We calculated the mean nearest-neighbour distance and minimum direct gap of 11 crystals of space group F-43m with PBEsol, using Quantum ESPRESSO, and collected the results in the table.

```
crystal     mean nearest-neighbour distance (Å)  minimum direct gap (eV)
Be4TeO7                                   1.654                      1.4
GeSnO4                                    1.755                      2.0
Li6PClO5                                  1.852                      5.5
Li6PBrO5                                  1.860                      5.3
Li6PIO5                                   1.875                      5.3
CsLiNiF6                                  2.053                      1.8
GeSn5N8                                   2.055                      0.4
CsKNiF6                                   2.068                      1.8
BaSrTiPbO6                                2.157                      1.8
CaHfSnPbO6                                2.201                      3.3
CaZrSnPbO6                                2.205                      3.3
```

Sorting by minimum direct gap does not sort the crystals by mean nearest-neighbour distance in any clear way, so the two seem unrelated in this table. Take the 3 crystals that contain phosphorus. Their mean minimum direct gap is 5.4 eV, against 2.0 eV for the others. The largest minimum direct gap in the table belongs to Li6PClO5 (5.5 eV), the smallest to GeSn5N8 (0.4 eV).